Crystals that contain oxygen: calculated width of the top valence band and band gap

Listed below are 11 crystals that contain oxygen together with their width of the top valence band and band gap. These values were obtained from calculations with PBEsol performed in the unnamed plane-wave code. The mean atomic mass given in the table was not a result of the calculations but followed directly from the chemical formula. Band gaps from PBEsol tend to be smaller than those found by measurement.

```
crystal            mean atomic mass (u)  top valence band width (eV)  band gap (eV)
AlHO2 (Pnnm)                         15                          1.2            6.1
MgO (P4_2/mnm)                       20                          0.5            3.4
Ba2LaNbO6 (C2/m)                     60                          0.3            3.1
TeO2 (P2_12_12_1)                    53                          0.6            3.0
Ga2O3 (Cc)                           37                          0.4            2.4
LiTaO3 (P4/mbm)                      47                          1.0            2.4
Ta2O5 (C2)                           63                          0.7            2.4
Ta2O5 (Pmmn)                         63                          0.8            2.3
TiO2 (anatase)                       27                          0.8            2.1
V2O5 (Pmmn)                          26                          0.7            1.8
NaRhS2O8 (C2/m)                      27                          0.5            1.4
```

The width of the top valence band did not follow the mean atomic mass in any recognizable way among these crystals. The largest width of the top valence band in the table was found for AlHO2 (1.2 eV), the smallest for Ba2LaNbO6 (0.3 eV).